## Crystals of space group P2_1: calculated band gap and effective electron mass

Calculations with VASP at the PBE level yielded the band gap and effective electron mass reported below for 10 crystals of space group P2_1.

```json
[
  {"crystal": "InBiF4", "band gap (eV)": 3.102, "electron mass (mₑ)": 0.84},
  {"crystal": "Al2GaAsN2", "band gap (eV)": 1.984, "electron mass (mₑ)": 0.18},
  {"crystal": "ZrTiO4", "band gap (eV)": 2.624, "electron mass (mₑ)": 3.84},
  {"crystal": "YTaO4", "band gap (eV)": 3.148, "electron mass (mₑ)": 1.58},
  {"crystal": "HfSi2SnO8", "band gap (eV)": 3.329, "electron mass (mₑ)": 0.96},
  {"crystal": "ZrGeO4", "band gap (eV)": 2.963, "electron mass (mₑ)": 0.53},
  {"crystal": "ZnTl2I3Cl", "band gap (eV)": 3.120, "electron mass (mₑ)": 0.63},
  {"crystal": "CsSbH2O4", "band gap (eV)": 2.732, "electron mass (mₑ)": 0.63},
  {"crystal": "Al2GaPN2", "band gap (eV)": 2.581, "electron mass (mₑ)": 0.23},
  {"crystal": "Al2GaSbN2", "band gap (eV)": 0.633, "electron mass (mₑ)": 0.27}
]
```

Across the table, the band gap generally follows the effective electron mass: where the effective electron mass is larger, the band gap is usually larger too. This trend does not hold for every pair, however. Of ZrTiO4 and ZnTl2I3Cl, ZrTiO4 has the larger effective electron mass (3.84 mₑ against 0.63 mₑ), yet its band gap (2.624 eV) is smaller than that of ZnTl2I3Cl (3.120 eV).